**Table of formation energies for crystals of space group Cm that contain selenium**

Calculated values only: formation energies of 9 crystals of space group Cm that contain selenium, obtained with GPAW at the r2SCAN level. Mean atomic mass follows from the chemical formula alone and is given for comparison.

```
crystal        formation energy (eV/atom)  mean atomic mass (u)
Ba4Y2ScInSe10                      −2.069                 93.15
TiSn3TeSe3S4                       −0.620                 74.73
Zn3Sn2Se4S                         −0.459                 78.15
Mg2Ge2Te3Se3                       −0.431                 81.36
Sn2Bi2Se5                          −0.383                116.69
Zn2Hg3Te4Se                        −0.375                132.19
GaAuHg2Se3S                        −0.347                117.11
Sn7Te3Se3S                         −0.322                105.91
Bi3AsTe5Se                         −0.202                141.88
```

Of all entries, Bi3AsTe5Se has the highest formation energy (−0.202 eV/atom) and Ba4Y2ScInSe10 the lowest (−2.069 eV/atom). A higher mean atomic mass tends to come with a higher formation energy in this set. Ba4Y2ScInSe10 and Zn3Sn2Se4S go against this: Ba4Y2ScInSe10 has the higher mean atomic mass (93.15 u against 78.15 u), yet its formation energy is lower, −2.069 eV/atom against −0.459 eV/atom.